## Table: maximum atomic spin moment and work function of films with (001) faces

We calculated maximum atomic spin moment and work function for 11 films with (001) faces. The method was r2SCAN and the program was VASP. The results are collected in the table below. A different method, PBE, was used to relax the structures first.

```
crystal	crystal structure	film	max. spin moment of an atom (μB)	work function (eV)
EuS(001)	rock salt	11.7 Å	6.5	2.422
Cs2Mo(001)	Pnma	6.3 Å	4.0	1.818
MnGe(001)	P2_13	4.8 Å	3.5	4.630
Fe(001)	bcc	7.1 Å	3.2	3.701
Fe2Ni3(001)	–	13 Å, Ni at the surface	3.0	4.289
Co3Ir2(001)	Immm	6.5 Å	2.1	4.905
Co5Ru(001)	P2/m	6.2 Å	2.0	5.101
Sr2CrO4(001)	I4/mmm	6.4 Å	2.0	3.124
V4GaS8(001)	F-43m	9.7 Å	1.6	5.069
VO2(001)	rutile	5.7 Å	1.2	5.211
Ni3Pd2(001)	C2/m	10.9 Å	1.0	4.706
```

On the whole, a larger maximum atomic spin moment goes with a smaller work function in this table. A few crystals may not follow this. The tendency does not hold everywhere. Take MnGe(001) and Sr2CrO4(001). The maximum atomic spin moment of MnGe(001) is 3.5 μB and that of Sr2CrO4(001) is 2.0 μB, so MnGe(001) has the larger maximum atomic spin moment. Even so, the work function of MnGe(001) is larger than that of Sr2CrO4(001), 4.630 eV compared with 3.124 eV. Another exception is Co5Ru(001) compared with Ni3Pd2(001). Co5Ru(001) has the larger maximum atomic spin moment, 2.0 μB against 1.0 μB. Yet its work function is larger, 5.101 eV compared with 4.706 eV. The largest maximum atomic spin moment in this set belongs to EuS(001), and the smallest maximum atomic spin moment belongs to Ni3Pd2(001). Their values are 6.5 μB and 1.0 μB.